### Computed mean nearest-neighbour distance and band gap in sheets that contain platinum

For 9 sheets that contain platinum, we collect here the mean nearest-neighbour distance and band gap as obtained from PBEsol calculations carried out in SIESTA.

| crystal | mean nearest-neighbour distance (Å) | band gap (eV) |
|---|---|---|
| Pt4Te4Se3S | 2.557 | 0.86 |
| Pt3TeSe5 | 2.544 | 1.20 |
| PtS2 | 2.384 | 1.79 |
| Pt2Te2SeS | 2.537 | 0.81 |
| Pt4Te4SeS3 | 2.530 | 0.79 |
| CoPtBr4 | 2.541 | 0.00 |
| PtTeS | 2.524 | 0.71 |
| PtTeSe | 2.604 | 0.91 |
| Pt6TeSe10S | 2.501 | 1.21 |

For these crystals, the mean nearest-neighbour distance and the band gap appear to vary independently of one another. The band gap ranges from 0.00 eV for CoPtBr4 to 1.79 eV for PtS2. Consider Pt3TeSe5 and CoPtBr4: their mean nearest-neighbour distances nearly coincide (2.544 Å and 2.541 Å), whereas the band gap is 1.20 eV for the former and 0.00 eV for the latter.